Listed are 11 crystals that contain arsenic and their minimum direct gaps. The calculations used PBE and were carried out in FLEUR. Before these calculations, the structures had been relaxed with LDA. No calculation lies behind the mean atomic mass. It follows directly from the formula.

<table>
<tr><th>crystal</th><th>mean atomic mass (u)</th><th>minimum direct gap (eV)</th></tr>
<tr><td>GaAs (zinc blende)</td><td>72</td><td>0.7</td></tr>
<tr><td>In2AsP (P3m1)</td><td>84</td><td>0.3</td></tr>
<tr><td>Ga3AlAs4 (Cm)</td><td>67</td><td>0.8</td></tr>
<tr><td>Al2AsP (P-4m2)</td><td>40</td><td>1.4</td></tr>
<tr><td>AlGa2As3 (P3m1)</td><td>65</td><td>0.9</td></tr>
<tr><td>Al3As2P (Imm2)</td><td>44</td><td>1.6</td></tr>
<tr><td>NaLi2As (Heusler)</td><td>28</td><td>2.0</td></tr>
<tr><td>LuZn3As2P (P-6m2)</td><td>79</td><td>0.9</td></tr>
<tr><td>Ga5InAs3P3 (P3m1)</td><td>65</td><td>0.3</td></tr>
<tr><td>Al2SbAs (P3m1)</td><td>63</td><td>0.5</td></tr>
<tr><td>In2AsP (Pmn2_1)</td><td>84</td><td>0.3</td></tr>
</table>

Of the crystals listed, 3 contain indium. Their mean minimum direct gap is 0.3 eV, while the remaining crystals average 1.1 eV. The mean atomic mass mostly runs against the minimum direct gap. A larger minimum direct gap usually comes with a lower mean atomic mass. Compare LuZn3As2P with Ga5InAs3P3. With 0.9 eV against 0.3 eV, LuZn3As2P has the larger minimum direct gap. Its mean atomic mass, however, is higher, at 79 u against 65 u.